The table below lists the maximum atomic spin moment and volume per atom of 10 crystals of space group Fm-3m, calculated with PBE+U in VASP 6.6.1.

| crystal | max. spin moment of an atom (μB) | volume per atom (Å³) |
|---|---|---|
| Na2LiCrF6 | 2.9 | 12.05 |
| NiWPb2O6 | 1.8 | 13.07 |
| K2LiCrF6 | 2.9 | 13.41 |
| Rb2LiCrF6 | 2.9 | 14.49 |
| NiAg3F6 | 1.7 | 14.50 |
| K2NaFeF6 | 4.4 | 15.14 |
| NaCrTl2F6 | 2.9 | 15.96 |
| Gd6Zn23Ge | 6.9 | 18.06 |
| Eu6Mg23B | 6.8 | 26.64 |
| Cs3GdCl6 | 6.8 | 42.39 |

- There is a broad tendency for a larger maximum atomic spin moment to go with a larger volume per atom.
- The tendency does not hold for Na2LiCrF6 and NiAg3F6. The maximum atomic spin moment is 2.9 μB for Na2LiCrF6 and 1.7 μB for NiAg3F6, while the volume per atom is 12.05 Å³ and 14.50 Å³ respectively, so the volume per atom of Na2LiCrF6 is smaller.
- The maximum atomic spin moment ranges from 1.7 μB for NiAg3F6 to 6.9 μB for Gd6Zn23Ge.

The calculations cannot confirm that all of these crystals can be made. Some have so far been described only on paper.